What follows are the calculated minimum direct gap and ionisation energy of 11 films with (110) faces. The method was PBE0@PBE, and the program was GPAW. The geometries used here were relaxed in advance with LDA.

\begin{tabular}{lrrrr}
\hline
crystal & crystal structure & film & minimum direct gap (eV) & ionisation energy (eV) \\
\hline
BaS(110) & rock salt & 13.3 Å & 3.61 & 4.9 \\
GaSb(110) & zinc blende & 8.6 Å & 2.33 & 5.1 \\
IrSbS(110) & Pmn2\_1 & 12.1 Å & 1.44 & 5.7 \\
SiC(110) & zinc blende & 6.1 Å, H-capped & 4.11 & 6.2 \\
CsCl(110) & – & 8 Å, Cs at the surface & 6.32 & 6.8 \\
GaN(110) & zinc blende & 6.3 Å & 3.69 & 7.0 \\
CsTl2Cl3(110) & – & 8 Å, Tl at the surface & 4.49 & 7.3 \\
Ta2O5(110) & Cmmm & 11.0 Å & 5.53 & 8.1 \\
CsAg2Cl3(110) & – & 8 Å, Ag at the surface & 2.86 & 8.3 \\
CaF2(110) & fluorite & 20.7 Å & 8.38 & 8.9 \\
SiO2(110) & – & 12 Å, O at the surface & 6.67 & 9.6 \\
\hline
\end{tabular}

Of all the crystals here, SiO2(110) has the highest ionisation energy, at 9.6 eV. BaS(110) has the lowest, at 4.9 eV. The ionisation energy and the minimum direct gap mostly move together. A higher ionisation energy usually comes with a larger minimum direct gap. The tendency does not hold for CsAg2Cl3(110) and CsCl(110). Of the two, CsAg2Cl3(110) has the higher ionisation energy, at 8.3 eV compared with 6.8 eV. But its minimum direct gap of 2.86 eV is smaller than the 6.32 eV of CsCl(110).